Computed electron affinity, mean nearest-neighbour distance, band gap and surface energy across films that contain sulfur

Calculations with PBEsol, carried out in VASP, give the electron affinity, mean nearest-neighbour distance, band gap and surface energy of the 9 films that contain sulfur listed below.

```
crystal           crystal structure    film  electron affinity (eV)  mean nearest-neighbour distance (Å)  band gap (eV)  surface energy (J/m²)
K2S(111)               antifluorite  12.7 Å                   1.105                                 3.17            2.2                  0.189
Zn3Te2S(11-20)                 P3m1   4.1 Å                   3.033                                 2.40            2.6                  0.238
RhSbS(001)                    P2_13  12.0 Å                   4.614                                 2.40            0.3                  1.163
AlAgS2(110)                   I-42d   4.0 Å                   3.645                                 2.26            2.7                  0.447
BaAg2S2(11-20)                P-3m1   8.6 Å                   2.972                                 2.61            1.1                  0.483
Cd2SeS(10-10)                P6_3mc   3.7 Å                   3.981                                 2.48            1.6                  0.299
Au2S3(010)                     Fdd2  10.6 Å                   4.892                                 2.32            0.3                  0.519
MgZnCd2S4(010)                   Cm  10.0 Å                   3.971                                 2.38            2.2                  0.426
Zn2BeSeS2(11-20)               P3m1   5.6 Å                   3.912                                 2.19            2.1                  0.459
```

A tendency can be seen for the surface energy to be lower in crystals whose band gap is larger. For AlAgS2(110) and K2S(111) the tendency does not hold. With 2.7 eV, the band gap of AlAgS2(110) is larger than the 2.2 eV of K2S(111), yet its surface energy, 0.447 J/m², is higher than 0.189 J/m². Taken on their own, the 3 crystals that contain zinc give a mean band gap of 2.3 eV, against 1.4 eV for the rest.